For 13 crystals of space group Cm that contain oxygen, the band gap on the k-point mesh and maximum atomic spin moment were calculated with PBE+U using VASP, and the results are collected in the table below. A gap below 0.1 eV counts as zero. The mean atomic mass listed here requires no calculation beyond averaging the atomic masses in the formula. Calculations of this kind do not show whether all of these crystals can be made, and some exist only on paper.

```
crystal       mean atomic mass (u)  gap on the k-point mesh (eV)  max. spin moment of an atom (μB)
Na2V6O15                      25.7                           0.4                               1.0
RbK2Cr8O17                    30.4                           0.0                               2.8
V3AlAgO8                      32.0                           0.9                               1.1
Fe11AgO17                     34.3                           2.1                               4.3
Nb2MnO7                       35.3                           0.0                               3.3
Cr8Cd3NiO16                   38.1                           2.7                               3.0
Mn7BiO12                      39.3                           0.0                               4.0
Cs2V2Al2O7                    41.1                           2.1                               1.6
Sr5V2CrO10                    41.8                           0.8                               2.9
KCrSn3O8                      44.2                           1.5                               3.0
Rb4Cr2O5                      47.8                           1.5                               2.8
Co2Cu3Ag8O10                  57.9                           0.0                               1.9
Cs3RbCr2O5                    60.7                           0.8                               2.9
```

At 4.3 μB, the maximum atomic spin moment of Fe11AgO17 exceeds that of every other entry, and at 1.0 μB, the maximum atomic spin moment of Na2V6O15 is below all the rest. In this table the mean atomic mass and the maximum atomic spin moment vary without any obvious connection to one another. Averaged over the 4 crystals that contain vanadium, the maximum atomic spin moment is 1.6 μB. For the remaining crystals the average is 3.1 μB.